# Point defects in crystals that contain gallium: computed maximum shift of a host atom, outward shift of the neighbours and defect formation energy

Below you will find maximum shift of a host atom, outward shift of the neighbours and defect formation energy of 9 point defects in crystals that contain gallium. The numbers come from PBEsol calculations run in GPAW 26.7.0.

| crystal | crystal structure | defect | max. shift of a host atom (Å) | mean outward shift of neighbours (Å) | defect formation energy (eV) |
|---|---|---|---|---|---|
| GaAlAs2 | P3m1 | Ga-on-As antisite (site 6 of 8), cell of 48 atoms | 0.132 | 0.008 | 2.28 |
| Ga2SbAs | P-4m2 | Ga-on-Sb antisite, +2.4% biaxial strain in the (001) plane, cell of 32 atoms | 0.155 | -0.142 | 1.46 |
| Ga2TeS2 | I4_1md | S vacancy, cell of 29 atoms | 1.010 | 0.043 | 2.10 |
| GaInAs2 | R3m | As-on-In antisite, cell of 28 atoms | 0.092 | -0.016 | 1.55 |
| Ga3BAs4 | P3m1 | As vacancy (site 3 of 4), cell of 31 atoms | 0.376 | 0.342 | 2.61 |
| Y6AlGaC2 | Fm-3m | Ga-on-Y antisite, cell of 30 atoms | 0.147 | -0.136 | 1.65 |
| KGa3 | I-4m2 | Ga vacancy (4-fold site), cell of 23 atoms | 0.567 | -0.564 | 1.02 |
| Ga3AlAs4 | Pmm2 | As-on-Al antisite, cell of 32 atoms | 0.138 | 0.127 | 2.29 |
| Ga13C2 | R-3m | Ga vacancy (next to 6 Ga), cell of 29 atoms | 0.727 | -0.295 | 1.82 |

In most cases a higher defect formation energy goes along with a larger outward shift of the neighbours. The trend breaks for the Ga vacancy in Ga13C2 and the As-on-In antisite in GaInAs2. With 1.82 eV against 1.55 eV, the defect formation energy of the Ga vacancy in Ga13C2 is higher, while its outward shift of the neighbours of -0.295 Å is smaller than the -0.016 Å of the As-on-In antisite in GaInAs2. The largest outward shift of the neighbours in the table belongs to the As vacancy in Ga3BAs4, at 0.342 Å, and the smallest to the Ga vacancy in KGa3, at -0.564 Å. The defects are neutral, and their energies are for atoms exchanged with the pure elements.